# Table of formation energy, volume per atom and Fermi velocity for crystals of space group P-6m2

Below are the calculated formation energy, volume per atom and Fermi velocity of 7 crystals of space group P-6m2. All values come from PBE calculations in VASP 6.6.1.

```
crystal  formation energy (eV/atom)  volume per atom (Å³)  mean Fermi velocity (×10⁵ m/s)
RuMoN2                       0.2068                  10.3                           3.184
InAgAu2                     -0.0150                  19.4                          10.258
GaIr2As                     -0.1971                  16.7                           7.431
NaInPCl                     -0.3372                  30.9                           1.921
SrAlGe                      -0.4702                  25.8                           5.960
Zr2NCl                      -1.0913                  15.2                           3.965
ZrTiN2                      -1.6162                  10.9                           4.084
```

In this set, ZrTiN2 has the lowest formation energy, -1.6162 eV/atom, and RuMoN2 the highest, 0.2068 eV/atom. A plot of the Fermi velocity against the formation energy would show no clear trend for this set. The mean formation energy is -0.8336 eV/atom for the 3 crystals that contain nitrogen and -0.2549 eV/atom for all others.